Runs with optB88-vdW in Quantum ESPRESSO 7.5 give the densities of states near the Fermi level of 13 crystals of four elements shown below. The crystal structures come from an earlier relaxation with PBE. The atomic mass column needs no calculation. Each value derives from the formula. The calculations say nothing about whether all these crystals can be made, and some of them are known only on paper.

| crystal | structure | mean atomic mass (u) | DOS within 0.2 eV of the Fermi level (states/eV per atom) |
|---|---|---|---|
| TiTaCuRu | F-43m | 98.4 | 0.83 |
| Nb3Ge2SnC2 | P3m1 | 70.8 | 0.76 |
| Zr3CoNi2Si3 | P3m1 | 59.4 | 0.56 |
| Ti3Ge2SnC2 | P3m1 | 53.9 | 0.51 |
| Ti4VCN4 | R3m | 31.0 | 0.47 |
| HfW3Si3Ge | Pm | 110.9 | 0.45 |
| MgZn2Cd2Te5 | C2/m | 101.8 | 0.42 |
| Ge2SnPb3C2 | P3m1 | 113.7 | 0.36 |
| ZrHfCN | P3m1 | 73.9 | 0.32 |
| HfTi3Si3Ge | Pm | 59.9 | 0.31 |
| GaInAsN | R3m | 68.4 | 0.30 |
| HfCoSi2Ge2 | R3m | 73.1 | 0.29 |
| Si3Ge2SnC2 | P3m1 | 46.5 | 0.08 |

The table shows no consistent connection between density of states near the Fermi level and mean atomic mass. The density of states near the Fermi level is highest for TiTaCuRu, at 0.83 states/eV per atom, and lowest for Si3Ge2SnC2, at 0.08 states/eV per atom.